**Calculated distance to the site's neighbours, maximum gap near the Fermi level and change in volume per atom of point defects in crystals that contain silicon**

The following table reports calculated distance to the site's neighbours, maximum gap near the Fermi level and change in volume per atom for 8 point defects in crystals that contain silicon, obtained with PBE in VASP.

| crystal | crystal structure | defect | mean distance to neighbours (Å) | max. gap near the Fermi level (eV) | change in volume (%) |
|---|---|---|---|---|---|
| TiSiO4 | I-4 | Al-doped, cell of 24 atoms | 1.76 | 4.12 | 2.848 |
| Si3Ge3N8 | R-3m | C-doped, cell of 28 atoms | 1.96 | 1.11 | 1.047 |
| HfSi2SnO8 | I-4m2 | 25% In | 2.01 | 2.09 | 7.596 |
| SiSnC2 | P-4m2 | N-doped, cell of 32 atoms | 2.08 | 0.84 | −0.349 |
| Si3SnC4 | R3m | Bi-doped, cell of 32 atoms | 2.22 | 0.49 | 1.130 |
| Zn2SiO4 | I-42d | Au-doped, cell of 28 atoms | 2.25 | 1.46 | 2.269 |
| Si9Ge | R3m | As-doped, cell of 30 atoms | 2.45 | 0.48 | 0.152 |
| HfNiSi | I-4m2 | Ge-doped, −0.75% biaxial strain in the (001) plane, cell of 24 atoms | 2.53 | 0.63 | 0.280 |

- Among the crystals considered, HfSi2SnO8 with 25% In has the largest change in volume per atom (7.596 %), whereas N-doped SiSnC2 has the smallest change in volume per atom (−0.349 %).
- In general, the change in volume per atom increases with the maximum gap near the Fermi level, so that a larger maximum gap near the Fermi level mostly goes along with a larger change in volume per atom.
- For N-doped SiSnC2 and Bi-doped Si3SnC4 the trend is reversed: N-doped SiSnC2 has the larger maximum gap near the Fermi level of the two (0.84 eV against 0.49 eV), while its change in volume per atom is smaller (−0.349 % against 1.130 %).
- Separating the 3 crystals that contain oxygen from the rest gives mean values of the change in volume per atom of 4.238 % and 0.452 %, respectively.